# Calculated density of states near the Fermi level and formation energy of crystals of space group P4/mmm

The following table contains calculated values of density of states near the Fermi level and formation energy for 9 crystals of space group P4/mmm. The calculations were carried out in GPAW with PBE. It should be kept in mind that the mean atomic mass follows from the formula and is not a result of the calculations.

| crystal | mean atomic mass (u) | DOS within 0.2 eV of the Fermi level (states/eV per atom) | formation energy (eV/atom) |
|---|---|---|---|
| Pt2SiGe | 122.7 | 0.5 | -0.23 |
| NbSnPb2Se6 | 110.0 | 0.3 | -0.22 |
| W2SiN | 102.4 | 0.8 | 0.88 |
| Cu6AuSn | 87.1 | 0.3 | 0.00 |
| YGa5Co | 70.9 | 0.3 | -0.47 |
| HfVCN | 63.9 | 0.7 | -0.87 |
| AlNi6Ru | 60.0 | 1.1 | -0.15 |
| Ba2VNiO6 | 48.0 | 0.5 | -2.09 |
| LaYTi2O6 | 42.0 | 0.4 | -3.05 |

A clear link between mean atomic mass and density of states near the Fermi level is not apparent in this set of crystals.